We run VASP with PBE on 10 films that contain titanium and report their calculated work function and density of states near the Fermi level in the table. The crystal structures stem from an earlier PBEsol relaxation.

\begin{tabular}{lrrrr}
\hline
crystal & crystal structure & film & work function (eV) & DOS within 0.2 eV of the Fermi level (states/eV per atom) \\
\hline
Ti5Al3Rh2(110) & – & 10 Å, Rh at the surface & 3.929 & 0.99 \\
Ti2Mo5(100) & C2/m & 9.8 Å & 3.771 & 0.93 \\
Ti2ZnPd(110) & – & 9 Å, Pd at the surface & 4.171 & 0.90 \\
TiSi(010) & Pnma & 3.6 Å & 4.261 & 0.86 \\
HfTiN(100) & Pmn2\_1 & 7.8 Å & 3.201 & 0.83 \\
HfTi3N2(010) & Amm2 & 10.4 Å & 3.571 & 0.75 \\
TiSi2(001) & Cmcm & 3.6 Å & 4.283 & 0.72 \\
TiMoC2(11-20) & P-6m2 & 3.6 Å & 3.989 & 0.65 \\
TiAu4(001) & I4/m & 7.9 Å & 4.497 & 0.64 \\
KTiSe2(11-20) & R3m & 5.6 Å & 3.196 & 0.35 \\
\hline
\end{tabular}

Across the table, the density of states near the Fermi level gives no clear guide to the work function. Of all entries, TiAu4(001) has the largest work function, at 4.497 eV, and KTiSe2(11-20) has the smallest, at 3.196 eV.